This entry recorded the surface energy, electron affinity, minimum direct gap and mean nearest-neighbour distance of 8 films with (11-20) faces. All values were calculated at the r2SCAN level with the unnamed code.

| crystal | crystal structure | film | surface energy (J/m²) | electron affinity (eV) | minimum direct gap (eV) | mean nearest-neighbour distance (Å) |
|---|---|---|---|---|---|---|
| NaAlO2(11-20) | R-3m | 7.2 Å | 1.681 | 1.6 | 3.538 | 1.955 |
| ScTlS2(11-20) | P6_3/mmc | 9.3 Å | 0.631 | 2.8 | 1.677 | 2.635 |
| Al4PN3(11-20) | P3m1 | 4.9 Å | 1.338 | 3.4 | 2.042 | 1.888 |
| AlGa2SbAs2(11-20) | P3m1 | 8.2 Å | 0.632 | 4.0 | 1.550 | 2.469 |
| Hg5Te2S3(11-20) | R3m | 6.6 Å | 0.151 | 4.4 | 1.290 | 2.565 |
| Al3As2P(11-20) | P3m1 | 10.0 Å | 0.902 | 4.5 | 1.411 | 2.388 |
| ZnGeO3(11-20) | R-3 | 5.0 Å | 1.250 | 4.7 | 2.655 | 1.847 |
| Ga5As3P2(11-20) | R3m | 5.9 Å | 0.821 | 4.8 | 0.809 | 2.387 |

The table showed a tendency for crystals of higher surface energy to have a larger minimum direct gap. Not every crystal followed this tendency. Al3As2P(11-20), with a surface energy of 0.902 J/m², had a higher surface energy than ScTlS2(11-20) (0.631 J/m²), yet its minimum direct gap of 1.411 eV was smaller than the 1.677 eV of ScTlS2(11-20).